This entry covers 18 crystals of space group Cm. Their band gaps come from r2SCAN calculations run in VASP. The crystal structures were relaxed with PBEsol before these calculations. The mean atomic mass in the table is not a calculated result. It follows directly from the formula.

| crystal | mean atomic mass (u) | band gap (eV) |
|---|---|---|
| TaNbP2 | 84 | 0.000 |
| Al4Ru3 | 59 | 0.000 |
| TaMoCN | 76 | 0.000 |
| Ga3InAsN3 | 55 | 0.000 |
| Sn4Te3SeS4 | 89 | 0.000 |
| MgCd2Hg3O6 | 79 | 0.000 |
| In2CdSnSb4 | 118 | 0.000 |
| Sb6C5O5 | 54 | 0.313 |
| Li2Ga2SeS3 | 41 | 0.460 |
| Ga2In3N5 | 55 | 0.494 |
| CsRbK2Se6 | 77 | 0.955 |
| Y3Sc2InN6 | 46 | 1.053 |
| Al2Ga2Se3S3 | 53 | 1.258 |
| ZrHfN2O | 63 | 2.207 |
| Si3GeC4 | 26 | 2.651 |
| YSc3Si6N8O6 | 25 | 2.933 |
| Sc3AlGa2N6 | 32 | 3.193 |
| Cs2BrClO6 | 48 | 4.458 |

Splitting the table helps here: 3 crystals contain scandium, with a mean band gap of 2.393 eV, against 0.853 eV for the others. A larger band gap tends to come with a lower mean atomic mass in this table. ZrHfN2O does not fit this tendency. Its band gap is larger than that of Li2Ga2SeS3 (2.207 eV against 0.460 eV), yet its mean atomic mass is higher (63 u against 41 u). Likewise, CsRbK2Se6 does not follow the pattern relative to Ga3InAsN3. Its band gap is larger (0.955 eV, compared with 0.000 eV for Ga3InAsN3), and yet its mean atomic mass of 77 u is higher than the value of 55 u for Ga3InAsN3.